# Formation energy and band gap across crystals that contain oxygen

The numbers below are calculated, not measured. They give formation energy and band gap for 10 crystals that contain oxygen, from PBEsol runs in VASP. The mean atomic mass follows from the formula alone. The calculations don't give it.

| crystal | formation energy (eV/atom) | band gap (eV) | mean atomic mass (u) |
|---|---|---|---|
| Zr4In2BO (P-3m1) | -0.9777 | 0.000 | 77.7 |
| LuVPb2O6 (P4/mmm) | -2.0375 | 0.000 | 73.6 |
| TaVO4 (P-42_1m) | -2.7029 | 0.000 | 49.3 |
| Nb2GeO6 (P-3m1) | -2.2399 | 1.409 | 39.4 |
| Rb2Zr2O5 (P4/mmm) | -2.7790 | 1.924 | 48.2 |
| NaLiTa2O6 (Fm-3m) | -2.6744 | 2.259 | 48.8 |
| AlGaO3 (R-3c) | -2.4585 | 2.991 | 28.9 |
| SrHf2PbO6 (Fm-3m) | -3.0533 | 3.081 | 74.8 |
| Mg4ZrSiO8 (C2/m) | -2.8915 | 3.113 | 24.6 |
| Mg6ZnO7 (C2/m) | -2.6213 | 3.656 | 23.1 |

For NaLiTa2O6 the mean atomic mass is 48.8 u, for TaVO4 it is 49.3 u, so nearly the same. The band gap is 2.259 eV for NaLiTa2O6 but 0.000 eV for TaVO4. There is a rough inverse trend. A higher mean atomic mass mostly comes with a smaller band gap. Nb2GeO6 and SrHf2PbO6 are a counterexample. With 74.8 u against 39.4 u, SrHf2PbO6 has the higher mean atomic mass. But its band gap is larger: 3.081 eV, against 1.409 eV for Nb2GeO6.

PBEsol usually gives band gaps that are smaller than measured.